The table lists the mean nearest-neighbour distance, density, Fermi velocity and formation energy of 6 crystals that contain gold. All values were calculated with WC in Quantum ESPRESSO 7.5.

```
crystal      structure  mean nearest-neighbour distance (Å)  density (g/cm³)  mean Fermi velocity (×10⁵ m/s)  formation energy (eV/atom)
ZnAu         CsCl type                               2.7124            14.18                          14.568                       -0.22
MnAu         CsCl type                               2.7417            13.18                           6.189                        0.05
LaAu2           P6/mmm                               2.9131            12.60                           4.581                       -0.78
In2Au     antifluorite                               2.8370            10.08                          11.221                       -0.25
Ga2Au     antifluorite                               2.6395             9.87                          11.234                       -0.24
LiMgAuSn         F-43m                               2.8718             7.90                           7.909                       -0.45
```

Where the mean nearest-neighbour distance is larger, the formation energy is mostly lower. Compare MnAu with Ga2Au. MnAu has the larger mean nearest-neighbour distance of the two, 2.7417 Å against 2.6395 Å. Its formation energy is still higher, 0.05 eV/atom against -0.24 eV/atom. This pair is an exception. The formation energy ranges from -0.78 eV/atom for LaAu2 to 0.05 eV/atom for MnAu.